For 16 point defects in crystals that contain oxygen, the table reports the maximum gap near the Fermi level and maximum atomic spin moment as calculated with HSE03 in VASP 6.6.1. The calculations use crystal structures relaxed beforehand with another method, r2SCAN.

```
crystal     crystal structure                                      defect  max. gap near the Fermi level (eV)  max. spin moment of an atom (μB)
KAlSiO4                  P6_3                                     12.5% N                                 3.8                             0.579
K3TaO8                  I-42m                  Sr-doped, cell of 24 atoms                                 3.1                             0.122
MgZnO2                   P3m1                                     8.33% N                                 1.2                             0.531
TiO2                 I4_1/amd                  Mg-doped, cell of 30 atoms                                 2.7                             0.340
BaSr2Ti3O9              P-3m1  Ti vacancy (site 1 of 2), cell of 29 atoms                                 1.0                             0.579
Na2WO4                 spinel                  Ta-doped, cell of 28 atoms                                 5.3                             0.234
TiNbSbO6                  P-1                                     8.33% N                                 1.7                             0.574
MgZnMo2O8                  P2                  Ta-doped, cell of 24 atoms                                 3.2                             0.211
Sc2TaNbO8                  P2                  Cd-doped, cell of 24 atoms                                 4.5                             0.197
Y2TaNbO8                   C2            H interstitial, cell of 25 atoms                                 3.3                             0.817
NbAlO4                  I-4m2         Al-on-Nb antisite, cell of 30 atoms                                 1.9                             0.687
ZnCdO2                   P3m1  Zn vacancy (site 1 of 2), cell of 31 atoms                                 0.3                             0.487
WO3                 ReO3 type            H interstitial, cell of 33 atoms                                 0.7                             0.389
ZnCd5O6                 P-3m1  Cd vacancy (site 1 of 3), cell of 35 atoms                                 0.7                             0.205
Na2MoO4                spinel                  Ta-doped, cell of 56 atoms                                 4.7                             0.230
MgZn2O3                  P3m1                                     8.33% N                                 1.7                             0.566
```

The table reveals no clear link between the maximum atomic spin moment and the maximum gap near the Fermi level. Compare KAlSiO4 with 12.5% N and TiNbSbO6 with 8.33% N. Their maximum atomic spin moments almost agree, 0.579 μB against 0.574 μB, but their maximum gaps near the Fermi level differ clearly, 3.8 eV against 1.7 eV. A mean maximum gap near the Fermi level of 1.4 eV holds for the 5 crystals that contain zinc, against 3.0 eV for the rest.